### Overview of band gap, ionisation energy and electron affinity in films with (110) faces

The table below lists the band gap, ionisation energy and electron affinity of 15 films with (110) faces, all calculated with SCAN in VASP 6.6.1. Structures were not relaxed in these runs but taken from a prior relaxation with r2SCAN.

```
crystal       crystal structure             film  band gap (eV)  ionisation energy (eV)  electron affinity (eV)
SrCl2(110)             fluorite           17.1 Å            5.3                    6.47                     1.2
SiO2(110)                rutile           14.8 Å            4.6                    8.28                     3.6
ScAsO4(110)            I4_1/amd            9.5 Å            4.0                    8.25                     4.3
SiC(110)            zinc blende  4.6 Å, H-capped            3.1                    5.43                     2.4
GeO2(110)                 I-42d            9.0 Å            2.8                    8.47                     5.7
TiO2(110)                rutile           13.0 Å            2.4                    7.75                     5.3
Si3Ge(110)                 Pmma  6.9 Å, H-capped            2.1                    5.61                     3.5
CdS(110)            zinc blende           10.3 Å            1.9                    6.23                     4.3
InAgSe2(110)              I-42d            6.4 Å            1.7                    5.89                     4.2
AlSb(110)           zinc blende            8.8 Å            1.0                    5.09                     4.1
GaAs(110)           zinc blende           10.0 Å            1.0                    5.10                     4.1
Mg2C(110)          antifluorite           15.3 Å            0.9                    4.11                     3.3
AlP(110)            zinc blende            5.8 Å            0.7                    5.78                     5.1
ZnO(110)              rock salt           15.1 Å            0.5                    5.33                     4.8
HgSe(110)           zinc blende           13.0 Å            0.4                    5.46                     5.1
```

There is a general tendency here: where the ionisation energy is higher, the band gap is usually larger as well. Comparing GeO2(110) and SrCl2(110) shows an exception. The ionisation energy is higher for GeO2(110) (8.47 eV) than for SrCl2(110) (6.47 eV). The band gap, however, is smaller for GeO2(110) (2.8 eV) than for SrCl2(110) (5.3 eV). SiC(110) and ZnO(110) have almost the same ionisation energy (5.43 eV and 5.33 eV), but their band gap differs clearly: 3.1 eV against 0.5 eV.